**Table of calculated volume per atom, Fermi velocity and density of states near the Fermi level for crystals of three elements**

For 7 crystals of three elements, the volume per atom, Fermi velocity and density of states near the Fermi level were calculated with PBE using the unnamed code. The results are collected in the following table.

| crystal | volume per atom (Å³) | mean Fermi velocity (×10⁵ m/s) | DOS within 0.2 eV of the Fermi level (states/eV per atom) |
|---|---|---|---|
| Mn2FeCo (F-43m) | 11.4 | 1.838 | 1.02 |
| TaCo2Ni (Pmm2) | 12.6 | 2.737 | 0.84 |
| CuAuO2 (R-3m) | 14.7 | 3.232 | 0.50 |
| TiMn2Mo (Heusler) | 13.2 | 3.465 | 0.36 |
| VNiPt (Imm2) | 13.2 | 3.471 | 0.84 |
| PtTeSe (P3m1) | 23.6 | 4.760 | 0.32 |
| TiZn2Ge (P4/mmm) | 15.2 | 5.748 | 0.37 |

Crystals with a higher Fermi velocity tend to have a larger volume per atom as well, although the relation is not strict. The tendency does not hold for VNiPt and CuAuO2: with 3.471 ×10⁵ m/s the Fermi velocity of VNiPt is higher than the 3.232 ×10⁵ m/s of CuAuO2, while the volume per atom of VNiPt, 13.2 Å³, is smaller than that of CuAuO2, 14.7 Å³. Of the crystals in the table, PtTeSe has the largest volume per atom at 23.6 Å³, and Mn2FeCo the smallest at 11.4 Å³.

PBE usually gives volumes slightly larger than measured, and therefore densities that are slightly too low.